# Band gaps across crystals of space group C2/c

This table brings together 14 crystals of space group C2/c and reports their band gaps, which we compute with r2SCAN in GPAW 26.7.0. The crystal structures rest on a relaxation with PBEsol, carried out before the present calculations. The mean atomic mass in the table follows from the formula and not from the calculations.

\begin{tabular}{lrr}
\hline
crystal & band gap (eV) & mean atomic mass (u) \\
\hline
CO2 & 7.74 & 15 \\
SiO2 & 6.38 & 20 \\
CaCoSi2O6 & 1.31 & 25 \\
KNaTiO3 & 4.19 & 26 \\
TiGe2O6 & 3.68 & 32 \\
CaSiSnO5 & 4.23 & 33 \\
TaAlO4 & 3.77 & 45 \\
Cu2GeO2 & 1.17 & 46 \\
TiSiGe & 0.00 & 50 \\
SnO2 & 1.81 & 50 \\
VAg3O4 & 1.11 & 55 \\
NbAg3O4 & 1.19 & 60 \\
KFeSe2 & 0.98 & 63 \\
KFeTe2 & 0.60 & 88 \\
\hline
\end{tabular}

The mean atomic mass and the band gap mostly move in opposite directions in this table. One exception involves CaSiSnO5 and CaCoSi2O6. Although CaSiSnO5 has the higher mean atomic mass, with 33 u against 25 u, its band gap of 4.23 eV is larger than that of CaCoSi2O6, 1.31 eV. A further exception involves NbAg3O4 and TiSiGe. The mean atomic mass of NbAg3O4 is higher than that of TiSiGe (60 u versus 50 u), but the band gap of NbAg3O4, at 1.19 eV, is larger than the 0.00 eV of TiSiGe.